**Results for crystals of space group P222_1 that contain sulfur: band gap, lattice parameter a, lattice parameter b and density**

Here are 14 crystals of space group P222_1 that contain sulfur with their band gap, lattice parameter a, lattice parameter b and density, calculated with PBEsol using VASP 6.6.1.

| crystal | band gap (eV) | a (Å) | b (Å) | density (g/cm³) |
|---|---|---|---|---|
| Li2ScInS4 | 2.64 | 5.66 | 11.1778 | 2.80 |
| Mg4HfTiS8 | 1.01 | 7.44 | 7.4493 | 3.35 |
| GeSnS4 | 2.06 | 5.67 | 9.5447 | 3.48 |
| Sc2CuAgS4 | 1.25 | 5.51 | 11.5425 | 3.73 |
| MgZnCd2S4 | 1.73 | 5.68 | 11.3109 | 4.05 |
| ScInCu2S4 | 0.90 | 5.45 | 11.0723 | 4.20 |
| AlGaAg2S4 | 1.37 | 5.64 | 10.4604 | 4.40 |
| ScInAg2S4 | 1.21 | 5.77 | 11.4004 | 4.45 |
| Al2AgAuS4 | 1.21 | 5.58 | 10.5260 | 4.92 |
| Ga2AgAuS4 | 0.39 | 5.60 | 10.5669 | 5.71 |
| ScInAu2S4 | 1.08 | 5.98 | 11.3877 | 6.20 |
| AlInAu2S4 | 0.63 | 5.75 | 11.0390 | 6.28 |
| GaInAu2S4 | 0.00 | 5.67 | 11.1038 | 6.63 |
| InTlAu2S4 | 0.00 | 5.77 | 11.7653 | 7.24 |

Of all the crystals here, InTlAu2S4 has the highest density (7.24 g/cm³) and Li2ScInS4 the lowest (2.80 g/cm³). Crystals with a higher density mostly have a smaller band gap, though not in every case.

AlGaAg2S4 doesn't follow this. Its density is higher than that of Mg4HfTiS8 (4.40 g/cm³ against 3.35 g/cm³), yet its band gap, 1.37 eV, is larger than the 1.01 eV of Mg4HfTiS8. Down the group, the density increases step by step: ScInCu2S4 4.20 g/cm³, ScInAg2S4 4.45 g/cm³, ScInAu2S4 6.20 g/cm³. Averaged over the 6 crystals that contain gold, the density comes to 6.16 g/cm³. For the rest it is 3.81 g/cm³.

Compared with measurements, band gaps from PBEsol are usually on the small side.